# Band gap, ionisation energy and electron affinity of films that contain sodium

For 9 films that contain sodium, the band gap, ionisation energy and electron affinity were calculated with r2SCAN, using GPAW, and are listed in the table. Before these calculations, all structures were relaxed with PBEsol.

| crystal | crystal structure | film | band gap (eV) | ionisation energy (eV) | electron affinity (eV) |
|---|---|---|---|---|---|
| Na3Li2Zn5Sb5(100) | – | 11 Å, Li at the surface | 0.36 | 4.3 | 3.932 |
| NaInI2(010) | – | 12 Å, Na at the surface | 1.62 | 4.1 | 2.461 |
| NaLiGa2Te4(100) | I-4 | 10.1 Å | 1.81 | 5.5 | 3.649 |
| KNaH2(001) | – | 11 Å, Na at the surface | 3.41 | 4.6 | 1.197 |
| NaH(001) | rock salt | 7.2 Å | 3.74 | 4.4 | 0.626 |
| NaI(110) | rock salt | 11.3 Å | 3.93 | 5.8 | 1.868 |
| Na3YCl6(11-20) | R-3 | 14.1 Å | 5.15 | 7.3 | 2.198 |
| K2NaF3(110) | – | 11 Å, Na at the surface | 5.49 | 6.6 | 1.137 |
| NaBH4(001) | P4_2/nmc | 11.6 Å | 6.55 | 7.1 | 0.553 |

As a rule, the band gap is smaller where the electron affinity is larger, though the trend is not strict. The trend does not hold for Na3YCl6(11-20) and KNaH2(001). Although Na3YCl6(11-20) has a larger electron affinity (2.198 eV versus 1.197 eV), its band gap is larger, at 5.15 eV compared with 3.41 eV. The 3 crystals that contain hydrogen have a mean electron affinity of 0.792 eV, while the others have a mean of 2.541 eV. Among these crystals, Na3Li2Zn5Sb5(100) has the largest electron affinity (3.932 eV) and NaBH4(001) the smallest (0.553 eV).